## Results for crystals of space group Pmn2_1 that contain silicon: volume per atom, Young's modulus, Debye temperature and longitudinal speed of sound

This table holds calculated volume per atom, Young's modulus, Debye temperature and longitudinal speed of sound for 14 crystals of space group Pmn2_1 that contain silicon. The method was PET-OMat-S, run in UPET.

| crystal | volume per atom (Å³) | Young's modulus (GPa) | elastic Debye temperature (K) | longitudinal speed of sound (km/s) |
|---|---|---|---|---|
| HfPtSi2 | 15.68 | 135.4 | 280.3 | 4.4 |
| Sc2SiPb | 22.08 | 98.4 | 297.9 | 4.5 |
| ZrPtSi2 | 15.90 | 146.7 | 328.7 | 5.0 |
| ZrIrSi2 | 15.52 | 149.6 | 331.1 | 5.2 |
| TaNiSi2 | 13.40 | 142.4 | 336.7 | 5.2 |
| PdPtSi2 | 15.21 | 171.1 | 346.9 | 5.0 |
| ZrPdSi2 | 15.89 | 141.4 | 375.4 | 5.7 |
| PtIrSi2 | 14.89 | 248.6 | 376.4 | 5.2 |
| Ni2SiGe | 12.87 | 149.9 | 405.6 | 5.6 |
| CoPtSi2 | 13.61 | 211.9 | 408.2 | 5.5 |
| NiIrSi2 | 13.54 | 216.9 | 414.8 | 5.6 |
| ZrNiSi2 | 14.48 | 166.1 | 448.5 | 6.2 |
| NiMoSi2 | 12.78 | 202.2 | 476.6 | 6.5 |
| SiCN2 | 9.15 | 395.7 | 1139.9 | 12.1 |

For Sc2SiPb, the volume per atom is 22.08 Å³. No other crystal here reaches that. At the other end stands SiCN2, with 9.15 Å³. The volume per atom tends to fall as the Debye temperature rises. It is mostly smaller where the Debye temperature is higher. PtIrSi2 and TaNiSi2 break the tendency. With 376.4 K, the Debye temperature of PtIrSi2 is higher than the 336.7 K of TaNiSi2. Its volume per atom, 14.89 Å³, is larger than the 13.40 Å³ of TaNiSi2. The volume per atom rises steadily down the group: ZrNiSi2 14.48 Å³, ZrPdSi2 15.89 Å³, ZrPtSi2 15.90 Å³.